Given below: Debye temperature, Young's modulus and lattice parameter a of 9 crystals of the Cu3Au type. All values were calculated with SevenNet-l3i5, using SevenNet 0.13.0.

```
crystal,elastic Debye temperature (K),Young's modulus (GPa),a (Å)
CuAu3,158.0,66,4.0544
ScIn3,164.6,38,4.5363
ScGa3,231.4,53,4.1237
PdPt3,240.5,162,3.9688
MnZn3,255.2,69,3.8253
Pd3Ir,292.4,177,3.9323
Mn3Pd,386.4,182,3.6237
Co3Pt,405.3,258,3.6532
ScAl3,440.8,93,4.1168
```

Of all entries, ScIn3 has the largest lattice parameter a and Mn3Pd the smallest: 4.5363 Å and 3.6237 Å. Crystals with a larger lattice parameter a mostly have a lower Young's modulus.

This does not hold for PdPt3 and MnZn3. The lattice parameter a of PdPt3, 3.9688 Å, exceeds the 3.8253 Å of MnZn3, but the Young's modulus of PdPt3 is higher: 162 GPa against 69 GPa. Average lattice parameter a of the 3 crystals that contain scandium: 4.2589 Å. Of the others: 3.8430 Å.